**Density of states near the Fermi level and mean nearest-neighbour distance of films that contain germanium**

The table below contains 7 films that contain germanium. For each of them it gives the density of states near the Fermi level and mean nearest-neighbour distance, which were calculated with r2SCAN using the unnamed plane-wave code.

<table>
<tr><th>crystal</th><th>crystal structure</th><th>film</th><th>DOS within 0.2 eV of the Fermi level (states/eV per atom)</th><th>mean nearest-neighbour distance (Å)</th></tr>
<tr><td>TiVGe4(110)</td><td>F222</td><td>4.2 Å</td><td>0.424</td><td>2.57</td></tr>
<tr><td>Ta2Ni5Pd5Si5Ge3(100)</td><td>–</td><td>8 Å, Ta at the surface</td><td>0.495</td><td>2.36</td></tr>
<tr><td>TiPdGe(10-10)</td><td>P-62m</td><td>18.9 Å</td><td>0.428</td><td>2.55</td></tr>
<tr><td>WGe2(100)</td><td>I4/mmm</td><td>11.6 Å</td><td>0.483</td><td>2.64</td></tr>
<tr><td>CoNiGe2(010)</td><td>Pmn2_1</td><td>10.7 Å</td><td>0.718</td><td>2.33</td></tr>
<tr><td>Cu2GeTe3(010)</td><td>Imm2</td><td>18.8 Å</td><td>0.157</td><td>2.54</td></tr>
<tr><td>AlNi3Ge2(100)</td><td>–</td><td>8 Å, Al at the surface</td><td>0.538</td><td>2.33</td></tr>
</table>

TiPdGe(10-10) and Cu2GeTe3(010) are a useful pair to compare. Their mean nearest-neighbour distance is nearly equal, 2.55 Å and 2.54 Å, while the density of states near the Fermi level differs clearly, 0.428 states/eV per atom and 0.157 states/eV per atom. Looking at the mean nearest-neighbour distance and the density of states near the Fermi level side by side, one tends to fall as the other rises. Not every pair follows the trend. WGe2(100), whose mean nearest-neighbour distance is larger than that of Cu2GeTe3(010) (2.64 Å versus 2.54 Å), has a density of states near the Fermi level of 0.483 states/eV per atom, which is higher than the 0.157 states/eV per atom found for Cu2GeTe3(010).